I ran PBEsol calculations in VASP on 8 crystals of space group C222 that contain nitrogen to get their lattice parameter c, band gap and formation energy. The table gives the results.

```
crystal        c (Å)  band gap (eV)  formation energy (eV/atom)
Ti8C3N          5.92          0.000                      -0.864
Li2Ta3NbIn2N8   6.17          0.000                      -0.717
Li2TaNb3In2N8   6.19          0.000                      -0.710
Ta4W4SiCN4      6.24          0.000                      -0.217
Ta4Nb4SiCN4     6.41          0.000                      -0.699
Y2Sc5GaN8       6.47          0.232                      -1.702
Zr4Ta4SiCN4     6.60          0.000                      -0.924
Y3AlGaIn3N8     6.62          0.708                      -0.738
```

Of all entries, Y3AlGaIn3N8 comes out with the largest lattice parameter c (6.62 Å), while Ti8C3N has the smallest (5.92 Å). On the whole, the band gap is larger where the lattice parameter c is larger.

Zr4Ta4SiCN4 does not fit this: its lattice parameter c is larger than that of Y2Sc5GaN8 (6.60 Å against 6.47 Å), yet its band gap is smaller (0.000 eV against 0.232 eV). I note that Zr4Ta4SiCN4 and Y3AlGaIn3N8 share nearly the same lattice parameter c (6.60 Å, 6.62 Å) but differ clearly in band gap (0.000 eV, 0.708 eV).